The table lists the mean nearest-neighbour distance and elastic constant C44 of 9 crystals that contain gallium, calculated with PBE+D3 in CP2K.

| crystal | mean nearest-neighbour distance (Å) | C44 (GPa) |
|---|---|---|
| GaH3 (Fd-3m) | 1.75 | 33.45 |
| GaBP2 (R3m) | 2.07 | 74.68 |
| GaAlN2 (P4/mmm) | 2.08 | 256.22 |
| GaInAsN (P3m1) | 2.16 | 24.77 |
| GaAgSe2 (I-42d) | 2.49 | 20.42 |
| Ga2TeSe (R3m) | 2.52 | 11.46 |
| GaAlAs2 (P4/mmm) | 2.65 | 8.52 |
| GaAgTe2 (I-42d) | 2.69 | 21.49 |
| GaIn2Sb3 (P3m1) | 2.77 | 19.95 |

No crystal in the table exceeds the elastic constant C44 of GaAlN2, 256.22 GPa, and none falls below that of GaAlAs2, 8.52 GPa. Crystals with larger mean nearest-neighbour distances mostly have lower elastic constants C44. GaAlN2 and GaH3 go against this. GaAlN2 has the larger mean nearest-neighbour distance (2.08 Å against 1.75 Å), yet its elastic constant C44, 256.22 GPa, is higher than that of GaH3, 33.45 GPa. GaAgTe2 and Ga2TeSe also run against the trend. The mean nearest-neighbour distance of GaAgTe2 is larger (2.69 Å against 2.52 Å), but the elastic constant C44 of GaAgTe2, 21.49 GPa, is higher than the 11.46 GPa found for Ga2TeSe.